### Calculated maximum gap near the Fermi level, change in volume per atom and distance to the site's neighbours for point defects in crystals that contain phosphorus

The data cover 14 point defects in crystals that contain phosphorus. For each one the table gives the maximum gap near the Fermi level, change in volume per atom and distance to the site's neighbours. We calculated them with LDA, using GPAW.

| crystal | crystal structure | defect | max. gap near the Fermi level (eV) | change in volume (%) | mean distance to neighbours (Å) |
|---|---|---|---|---|---|
| Al3AsP2 | I-4m2 | Ge-doped, cell of 30 atoms | 1.32 | −0.1 | 2.3803 |
| Al4As3P | Amm2 | Te-doped, cell of 32 atoms | 1.26 | 1.7 | 2.6708 |
| Al3GaP4 | Cc | 12.5% C | 1.17 | −6.2 | 2.0022 |
| Al4GaP5 | I-4 | Ge-doped, cell of 30 atoms | 1.14 | 1.0 | 2.4215 |
| GaAlP2 | P3m1 | Cd-doped, cell of 36 atoms | 1.11 | 0.8 | 2.4737 |
| Al6As5P | Cm | Sb-doped, cell of 24 atoms | 1.05 | 2.1 | 2.5635 |
| MgGeP2 | I-42d | 25% Ag | 0.91 | −1.5 | 2.4327 |
| Ga2AsP | P-4m2 | 6.25% Si, +1% biaxial strain in the (001) plane | 0.85 | −0.3 | 2.3373 |
| Al2AsP | P-4m2 | Ge-doped, cell of 32 atoms | 0.83 | 0.3 | 2.4212 |
| AlIn2AsP2 | I-4m2 | Ge-doped, cell of 30 atoms | 0.80 | 0.1 | 2.5458 |
| NaGe3P3 | Pmc2_1 | Sr-doped, cell of 28 atoms | 0.61 | 0.9 | 3.0568 |
| AlGa5As5P | P3m1 | 6.67% Te | 0.61 | 2.0 | 2.6628 |
| Ga6AsP5 | Pm | 8.33% Ge | 0.56 | 0.5 | 2.3803 |
| GaIn3P4 | P-43m | 12.5% Te | 0.46 | 5.3 | 2.7738 |

In most cases, the distance to the site's neighbours is larger where the change in volume per atom is larger. This is a tendency, not a rule. One exception is Sb-doped Al6As5P. It has a larger change in volume per atom than Sr-doped NaGe3P3 (2.1 % against 0.9 %), but its distance to the site's neighbours is smaller (2.5635 Å against 3.0568 Å). This also happens for Ga6AsP5 with 8.33% Ge and MgGeP2 with 25% Ag. Ga6AsP5 with 8.33% Ge has a larger change in volume per atom than MgGeP2 with 25% Ag (0.5 % vs. −1.5 %). Its distance to the site's neighbours is still smaller than that of MgGeP2 with 25% Ag (2.3803 Å vs. 2.4327 Å).